**Summary of electron affinity, minimum direct gap and ionisation energy in films that contain antimony**

The table lists the electron affinity, minimum direct gap and ionisation energy of 13 films that contain antimony, calculated with PBE+D3(BJ) in CP2K. All crystal structures used here come from an earlier relaxation with PBE.

```
crystal           crystal structure                     film  electron affinity (eV)  minimum direct gap (eV)  ionisation energy (eV)
NaSbO3(10-11)                   R-3                   18.0 Å                     4.7                      1.6                    6.30
KSbO3(11-20)                    R-3                    5.5 Å                     3.6                      2.3                    5.92
AlSb(11-20)                wurtzite                    4.4 Å                     3.8                      1.6                    5.30
AlInSbN(11-20)                  R3m                    3.9 Å                     3.7                      1.6                    5.20
Ga2SbAs(11-20)                  R3m                    4.2 Å                     3.8                      1.5                    5.03
KSbS2(001)                     C2/c                   14.8 Å                     3.4                      1.4                    4.84
AlGa2SbAs2(100)               I-4m2                    8.4 Å                     4.0                      0.8                    4.78
GaInSbAs(11-20)                 R3m                    8.8 Å                     3.9                      0.7                    4.65
Al3B3SbN5(11-20)                  –   9 Å, Sb at the surface                     3.6                      1.2                    4.60
GaSb(110)               zinc blende                    8.8 Å                     4.0                      0.9                    4.52
Ga2InSb3(010)                  Imm2                   13.5 Å                     4.0                      0.5                    4.47
Ga5Bi2Sb3(110)                    –  11 Å, Bi at the surface                     3.8                      0.5                    4.09
BaCdSbF(100)                 P4/nmm                    9.3 Å                     2.3                      0.8                    3.15
```

The largest electron affinity in the table belongs to NaSbO3(10-11) (4.7 eV), the smallest to BaCdSbF(100) (2.3 eV). In this table, minimum direct gap and electron affinity show no clear relation.